Results for films with (111) faces, minimum direct gap and ionisation energy

The table below lists minimum direct gap and ionisation energy for 11 films with (111) faces, all calculated with PBEsol in Quantum ESPRESSO.

```
crystal       crystal structure                               film  minimum direct gap (eV)  ionisation energy (eV)
Cs2SnI6(111)              Fm-3m                             13.3 Å                      0.2                     5.6
Cu2O(111)                 Pn-3m                              4.9 Å                      0.8                     5.2
Si(111)                 diamond                    6.3 Å, H-capped                      2.0                     4.9
Sn(111)                 diamond                    3.8 Å, H-capped                      0.7                     4.9
Li2S(111)          antifluorite                             16.4 Å                      3.6                     4.6
Ge4Br(111)                    –  13 Å, H-capped, Br at the surface                      0.2                     5.4
PbF2(111)              fluorite                             10.2 Å                      4.2                     6.6
C(111)                  diamond                   16.4 Å, H-capped                      2.6                     3.5
SrF2(111)              fluorite                             13.2 Å                      6.6                     7.8
Ge3F(111)                     –   10 Å, H-capped, F at the surface                      0.2                     7.0
CdF2(111)              fluorite                              6.2 Å                      3.4                     8.2
```

The highest ionisation energy in the table belongs to CdF2(111) at 8.2 eV, and the lowest to C(111) at 3.5 eV. For these crystals, knowing the minimum direct gap tells you little about the ionisation energy. Mean ionisation energy: 7.4 eV for the 4 crystals that contain fluorine, 4.9 eV for all the others.